Band gap and ionisation energy of films that contain oxygen from calculation

We calculated the band gap and ionisation energy of 15 films that contain oxygen using WC as implemented in Quantum ESPRESSO, and the results are collected in the following table. The crystal structures used in these calculations had previously been relaxed at the PBEsol level.

<table>
<tr><th>crystal</th><th>crystal structure</th><th>film</th><th>band gap (eV)</th><th>ionisation energy (eV)</th></tr>
<tr><td>Ba2PbO4(001)</td><td>I4/mmm</td><td>19.9 Å</td><td>1.3</td><td>4.02</td></tr>
<tr><td>YCuSO(11-20)</td><td>R3m</td><td>9.5 Å</td><td>1.6</td><td>4.13</td></tr>
<tr><td>Y3P3Se2O10(100)</td><td>–</td><td>10 Å, Se at the surface</td><td>1.9</td><td>4.58</td></tr>
<tr><td>Zr3W2O10(110)</td><td>–</td><td>7 Å, W at the surface</td><td>0.3</td><td>4.93</td></tr>
<tr><td>HfO2(001)</td><td>rutile</td><td>8.0 Å</td><td>3.2</td><td>5.19</td></tr>
<tr><td>Sc2GaInO6(10-10)</td><td>P-3m1</td><td>11.7 Å</td><td>2.0</td><td>5.40</td></tr>
<tr><td>ZrO2(110)</td><td>–</td><td>7 Å, Zr at the surface</td><td>3.3</td><td>5.87</td></tr>
<tr><td>SrHfO3(100)</td><td>I4/mcm</td><td>11.4 Å</td><td>4.0</td><td>6.07</td></tr>
<tr><td>Y2Si2O7(110)</td><td>C2/m</td><td>16.1 Å</td><td>4.3</td><td>6.36</td></tr>
<tr><td>In2O3(0001)</td><td>R-3c</td><td>9.7 Å</td><td>1.4</td><td>6.58</td></tr>
<tr><td>MgWO4(001)</td><td>P2/c</td><td>9.9 Å</td><td>3.2</td><td>7.17</td></tr>
<tr><td>YNbO4(001)</td><td>P2/c</td><td>10.5 Å</td><td>3.5</td><td>7.20</td></tr>
<tr><td>YPO4(100)</td><td>–</td><td>10 Å, O at the surface</td><td>5.0</td><td>7.28</td></tr>
<tr><td>SiO2(110)</td><td>rutile</td><td>8.9 Å</td><td>3.5</td><td>7.72</td></tr>
<tr><td>Sc2O3(0001)</td><td>–</td><td>7 Å, O at the surface</td><td>4.8</td><td>8.43</td></tr>
</table>

The band gap is largest for YPO4(100) (5.0 eV) and smallest for Zr3W2O10(110) (0.3 eV). A higher ionisation energy is mostly found in crystals whose band gap is also larger. This trend does not hold for every pair, however. Of HfO2(001) and In2O3(0001), HfO2(001) has the larger band gap (3.2 eV against 1.4 eV), yet its ionisation energy (5.19 eV) is lower than that of In2O3(0001) (6.58 eV).